### Bulk modulus, lattice parameter b and density for a set of crystals of space group P1 that contain sulfur

The bulk modulus, lattice parameter b and density listed here for 8 crystals of space group P1 that contain sulfur are calculated values (PET-OMat-S, UPET).

| crystal | bulk modulus (GPa) | b (Å) | density (g/cm³) |
|---|---|---|---|
| Li6Sb2SeS5 | 19.57 | 7.18 | 2.9 |
| Li6Sb2Se5S | 22.22 | 7.44 | 3.7 |
| Mg3Zn2Cd5Se4S6 | 51.25 | 7.16 | 4.2 |
| MgZnCd2TeS3 | 50.30 | 5.96 | 4.3 |
| Hf2Sn2TeSe4S3 | 8.52 | 6.99 | 4.6 |
| Zn3Cd2HgS6 | 58.90 | 6.97 | 4.9 |
| Zn3CdHg2S6 | 58.47 | 6.98 | 5.4 |
| ZnCu2SnTe3S | 49.69 | 6.00 | 5.6 |

Crystals with a larger lattice parameter b tend to have a lower density. The tendency fails for Zn3CdHg2S6 compared with MgZnCd2TeS3. Its lattice parameter b is larger (6.98 Å against 5.96 Å), but its density is higher (5.4 g/cm³ against 4.3 g/cm³). Crystals that contain tellurium (3 in the table) average 6.32 Å in lattice parameter b, while the others average 7.15 Å.